### Films with (11-20) faces compared by ionisation energy and electron affinity

Using GPAW with PBEsol, ionisation energy and electron affinity were calculated for 10 films with (11-20) faces. The table gives the results.

| crystal | crystal structure | film | ionisation energy (eV) | electron affinity (eV) |
|---|---|---|---|---|
| Zn2CdTe2Se(11-20) | P3m1 | 4.3 Å | 5.549 | 3.28 |
| Al3InN4(11-20) | P3m1 | 6.4 Å | 5.509 | 4.00 |
| GaAs(11-20) | wurtzite | 8.0 Å | 5.228 | 3.85 |
| Si(11-20) | P6_3/mmc | 5.7 Å, H-capped | 5.196 | 3.11 |
| In2SbP(11-20) | R3m | 4.4 Å | 5.104 | 3.64 |
| ScCuS2(11-20) | P3m1 | 7.4 Å | 5.034 | 3.65 |
| GaInBi2(11-20) | P3m1 | 4.6 Å | 4.650 | 3.56 |
| Zn2Si2BiSb2As(11-20) | – | 8 Å, Bi at the surface | 4.444 | 4.31 |
| BaCaS2(11-20) | R-3m | 8.5 Å | 4.158 | 2.08 |
| Y2PdPtBi2(11-20) | R3m | 4.7 Å | 3.562 | 3.44 |

At 5.549 eV, the ionisation energy of Zn2CdTe2Se(11-20) is the highest in the set, while Y2PdPtBi2(11-20) sits at the bottom with 3.562 eV. The electron affinity and the ionisation energy do not follow each other in any clear way here. The 3 crystals that contain bismuth have a mean ionisation energy of 4.219 eV. The others average 5.111 eV.